# Elastic constant C44, Poisson's ratio and bulk modulus in crystals of space group P6_3/mmc

The table below lists the elastic constant C44, Poisson's ratio and bulk modulus of 14 crystals of space group P6_3/mmc, all of which I calculated with PBEsol in VASP 6.6.1.

| crystal | C44 (GPa) | Poisson's ratio | bulk modulus (GPa) |
|---|---|---|---|
| Au | 20 | 0.427 | 175 |
| Pd | 42 | 0.396 | 204 |
| Ni2Sn | 30 | 0.382 | 169 |
| CoAgO2 | 23 | 0.361 | 188 |
| GaInO3 | 92 | 0.320 | 186 |
| Zr2RuN | 58 | 0.317 | 205 |
| Li3Ag | 13 | 0.278 | 27 |
| OsB2 | 225 | 0.264 | 345 |
| SrInSn | 30 | 0.245 | 37 |
| BaNa2 | 6 | 0.229 | 9 |
| RbLiS | 18 | 0.220 | 28 |
| LiAlC | 49 | 0.216 | 74 |
| KLiS | 20 | 0.211 | 29 |
| TaB2 | 263 | 0.179 | 298 |

On the whole, the elastic constant C44 is higher where the bulk modulus is higher. CoAgO2 has a higher bulk modulus than LiAlC (188 GPa against 74 GPa), yet its elastic constant C44 is lower: 23 GPa against 49 GPa. No crystal here exceeds the elastic constant C44 of TaB2, which is 263 GPa, and none falls below that of BaNa2, which is 6 GPa.